The bulk modulus, shear modulus, elastic constant C44 and elastic constant C33 of 15 crystals that contain phosphorus were calculated with PBE, using the unnamed code, and are collected in the table.

| crystal | structure | bulk modulus (GPa) | shear modulus (GPa) | C44 (GPa) | C33 (GPa) |
|---|---|---|---|---|---|
| TaP | I4_1md | 205.32 | 125.12 | 116.2 | 306.89 |
| TaPO5 | P4/nmm | 119.43 | 66.11 | 47.3 | 130.71 |
| CaMgTi2P4 | P4/mmm | 89.87 | 50.50 | 40.5 | 208.40 |
| Ni6Sn2P | P-62m | 142.89 | 43.49 | 48.2 | 162.86 |
| Al2AsP | P3m1 | 74.50 | 41.91 | 34.4 | 154.21 |
| InBAsP | P-4m2 | 83.01 | 40.13 | 44.3 | 156.93 |
| Al2SbP | P3m1 | 61.18 | 34.75 | 28.1 | 132.41 |
| CuSnPF | P4/mmm | 66.31 | 34.08 | 20.8 | 285.04 |
| Hf2Sn2PI | P4mm | 89.14 | 31.33 | 13.3 | 188.44 |
| AlInSbP | R3m | 52.94 | 29.18 | 25.1 | 105.82 |
| CoSnPF | P4/mmm | 60.48 | 28.77 | 16.3 | 254.63 |
| Sr2SnBiP2 | P4mm | 41.41 | 21.83 | 14.4 | 92.55 |
| In2SbP | P3m1 | 44.61 | 21.82 | 18.7 | 92.90 |
| InPS4 | I-4 | 16.28 | 10.83 | 15.3 | 28.26 |
| Cs4PBr | R-3m | 7.50 | 3.50 | 3.9 | 10.59 |

The elastic constant C44 of TaP, 116.2 GPa, is the highest elastic constant C44 in the set. At the other end lies Cs4PBr, with 3.9 GPa. For the majority of entries, a higher shear modulus is accompanied by a higher elastic constant C44. Hf2Sn2PI and In2SbP depart from this tendency. Hf2Sn2PI has the higher shear modulus (31.33 GPa against 21.82 GPa), yet its elastic constant C44 (13.3 GPa) is lower than that of In2SbP (18.7 GPa).

These calculations do not settle whether all the crystals considered can be made, and several exist only on paper.